These are my PBE results from GPAW 26.7.0 for 9 point defects in crystals that contain germanium, listing the maximum atomic spin moment and gap between filled and empty levels of each.

<table>
<tr><th>crystal</th><th>crystal structure</th><th>defect</th><th>max. spin moment of an atom (μB)</th><th>gap between filled and empty levels (eV)</th></tr>
<tr><td>SiGeSnN4</td><td>Cm</td><td>Ge vacancy (6-fold site), cell of 27 atoms</td><td>0.22</td><td>0.000</td></tr>
<tr><td>GeSnSe4</td><td>I-4</td><td>Ga-doped, cell of 30 atoms</td><td>0.05</td><td>0.000</td></tr>
<tr><td>Si3GeSn4O16</td><td>Imm2</td><td>Sn vacancy (site 3 of 4), cell of 23 atoms</td><td>0.35</td><td>0.000</td></tr>
<tr><td>HfTi2GeO8</td><td>P2/m</td><td>O vacancy (next to 1 Hf and 2 Ti), cell of 23 atoms</td><td>0.32</td><td>0.122</td></tr>
<tr><td>Zr2SiGeO8</td><td>I-4</td><td>Ta-doped, cell of 48 atoms</td><td>0.63</td><td>0.196</td></tr>
<tr><td>GeSe2</td><td>Fdd2</td><td>16.7% Sb</td><td>0.14</td><td>0.204</td></tr>
<tr><td>Si5GeN8</td><td>Pm</td><td>6.25% C</td><td>0.23</td><td>0.415</td></tr>
<tr><td>Mg2SiGeN4</td><td>Pc</td><td>C-doped, cell of 32 atoms</td><td>0.21</td><td>0.543</td></tr>
<tr><td>SiGeO4</td><td>C2</td><td>6.25% N</td><td>0.28</td><td>1.118</td></tr>
</table>

The 3 crystals that contain tin have a mean gap between filled and empty levels of 0.000 eV, the others one of 0.433 eV. The maximum atomic spin moment tells you little about the gap between filled and empty levels in this table. I don't see a consistent pattern.